The table below lists the shear modulus, volume per atom and transverse speed of sound of 6 crystals of space group Pmma. All values were calculated with rigid-ion Morse using LAMMPS.

```
crystal,shear modulus (GPa),volume per atom (Å³),transverse speed of sound (km/s)
Sr2SiGeO6,99.50,10.835,4.2
SrCaGe2O6,115.99,10.867,4.5
Zr2TiSnO8,115.30,12.057,4.6
BaSrZr2O6,102.04,14.549,4.2
TiSiO4,33.11,19.981,4.1
SnSiO4,22.04,22.393,2.9
```

The volume per atom ranges from 10.835 Å³ for Sr2SiGeO6 to 22.393 Å³ for SnSiO4. The volume per atom and the transverse speed of sound tend to move in opposite directions: where the volume per atom is larger, the transverse speed of sound is mostly lower. Zr2TiSnO8 and Sr2SiGeO6 are one example that goes against this tendency. Zr2TiSnO8 has the larger volume per atom (12.057 Å³ against 10.835 Å³), but its transverse speed of sound is higher: 4.6 km/s against 4.2 km/s. The mean volume per atom is 12.084 Å³ for the 3 crystals that contain strontium, and 18.144 Å³ for those that do not.